**Crystals that contain arsenic: elastic constant C12, volume per atom and minimum optical phonon frequency**

This brief covers 14 crystals that contain arsenic. Their elastic constant C12, volume per atom and minimum optical phonon frequency, as listed in the table, were calculated with PET-OMAD-S in UPET.

```
crystal       structure  C12 (GPa)  volume per atom (Å³)  min. optical phonon at Γ (cm⁻¹)
SbAsO4           I4_1/a        178                12.225                              −53
Al2Ga5Bi3As4        R3m         32                26.379                               22
Cd2AsCl             R3m         47                29.013                               24
AlIn4AsP4           R3m         44                24.890                               35
LaAsO4           I4_1/a        195                13.593                               35
GaIn4SbAs4        I-4m2         26                28.294                               36
AlIn2As3           P3m1         39                26.390                               38
Al6SbAs2P3         P3m1         54                22.524                               42
Ga4InAs2N3          R3m         83                16.340                               43
GaInAsN             R3m         60                18.714                               58
LiAsSe2             R3m         32                20.630                               68
BaZnAsF          P4/nmm         27                20.840                               68
ScCuAs2          P4/nmm         73                16.357                               87
CaFe2As2         I4/mmm         58                15.806                              152
```

Volume per atom and elastic constant C12 broadly run against each other in this set, with a larger volume per atom usually matched by a lower elastic constant C12. Cd2AsCl and BaZnAsF run against this tendency. The volume per atom of Cd2AsCl is larger (29.013 Å³ against 20.840 Å³), yet its elastic constant C12 is higher (47 GPa against 27 GPa). The elastic constant C12 ranges from 26 GPa for GaIn4SbAs4 to 195 GPa for LaAsO4. The phonon frequencies are tabulated with imaginary values shown as negative numbers. Any negative entry therefore signals that the structure, as given, is not stable.